Results for crystals that contain copper: volume per atom, density of states near the Fermi level and Fermi velocity

We calculate the volume per atom, density of states near the Fermi level and Fermi velocity of 9 crystals that contain copper with LDA in SIESTA, and the table below gives the results. The mean atomic mass does not come from the calculations: it follows from the formula.

```
crystal	structure	mean atomic mass (u)	volume per atom (Å³)	DOS within 0.2 eV of the Fermi level (states/eV per atom)	mean Fermi velocity (×10⁵ m/s)
HfAlCoCu	Pmm2	82.0	13.611	0.641	3.90
Ga2Cu	P4/mmm	67.7	15.686	0.316	11.16
AlNiCu	P3m1	49.7	11.601	0.516	5.13
Ti2CuAg	P4mm	66.8	14.562	0.558	3.95
CuAgAuSn	F-43m	121.8	16.491	0.216	11.52
NiCu3	P-6m2	62.3	10.572	0.500	5.50
InCuPd2	P3m1	97.8	14.995	0.459	5.68
GaCuTeSe	I4mm	85.0	19.550	0.423	7.05
LiAl2Cu	Heusler	31.1	13.033	0.210	8.90
```

We see mean atomic mass and volume per atom move together in most rows: a crystal with a higher mean atomic mass usually has a larger volume per atom. NiCu3 and LiAl2Cu go against this tendency. The mean atomic mass of NiCu3 is higher (62.3 u against 31.1 u), yet its volume per atom is smaller (10.572 Å³ against 13.033 Å³). GaCuTeSe has the largest volume per atom in the table, 19.550 Å³, and NiCu3 has the smallest volume per atom, 10.572 Å³. The mean volume per atom comes to 12.748 Å³ for the 3 crystals that contain aluminium and to 15.309 Å³ for the others.

LDA usually gives volumes slightly smaller than measured, and so densities slightly too high.